**Table of change in volume per atom, maximum gap near the Fermi level and maximum atomic spin moment, point defects in crystals that contain oxygen**

This table covers 15 point defects in crystals that contain oxygen. The columns give change in volume per atom, maximum gap near the Fermi level and maximum atomic spin moment, calculated with PBEsol in VASP.

\begin{tabular}{lrrrrr}
\hline
crystal & crystal structure & defect & change in volume (\%) & max. gap near the Fermi level (eV) & max. spin moment of an atom (μB) \\
\hline
CuCrO2 & C2/m & Ti-doped, cell of 32 atoms & 0.531 & 0.9 & 2.666 \\
MgMnO3 & R-3 & Au-doped, cell of 40 atoms & 1.981 & 0.7 & 2.658 \\
LaCrO3 & R-3c & Ti-doped, cell of 40 atoms & 0.770 & 0.9 & 2.574 \\
NiO & R-3m & Cu-doped, cell of 28 atoms & 0.290 & 0.2 & 1.258 \\
SnO2 & P1 & 6.25\% N & 0.400 & 1.0 & 0.611 \\
MgZn2O3 & P3m1 & Cu-doped, cell of 36 atoms & -0.195 & 0.5 & 0.563 \\
LiIO3 & P6\_3 & 5.56\% N & -0.250 & 2.1 & 0.534 \\
MgTiO3 & R-3 & 16.7\% N & 2.407 & 2.1 & 0.509 \\
LiTaO3 & R3c & 8.33\% N & 1.180 & 2.0 & 0.497 \\
Mg2SiSnO6 & R3 & Au-doped, cell of 40 atoms & 2.157 & 1.1 & 0.497 \\
NbInO4 & P2/c & W-doped, cell of 24 atoms & 0.295 & 3.0 & 0.410 \\
MgO & rock salt & As-doped, cell of 32 atoms & 8.468 & 2.7 & 0.316 \\
AlAgO2 & P6\_3/mmc & 12.5\% Hg, +1\% biaxial strain in the (0001) plane & 1.214 & 0.6 & 0.200 \\
Li4TiO4 & Cmcm & In-doped, cell of 36 atoms & 2.125 & 4.1 & 0.188 \\
LaAlO3 & Imma & 12.5\% Zn & 1.673 & 3.6 & 0.110 \\
\hline
\end{tabular}

Where the maximum gap near the Fermi level is larger, the maximum atomic spin moment is mostly smaller. Compare LiIO3 with 5.56% N and AlAgO2 with 12.5% Hg. For LiIO3 with 5.56% N, the maximum gap near the Fermi level is 2.1 eV, for AlAgO2 with 12.5% Hg it is 0.6 eV. So the maximum gap near the Fermi level of LiIO3 with 5.56% N is larger. But the maximum atomic spin moment of LiIO3 with 5.56% N, 0.534 μB, is larger than that of AlAgO2 with 12.5% Hg, 0.200 μB. In-doped Li4TiO4 has the largest maximum gap near the Fermi level in the table, 4.1 eV. The smallest maximum gap near the Fermi level belongs to Cu-doped NiO, with 0.2 eV.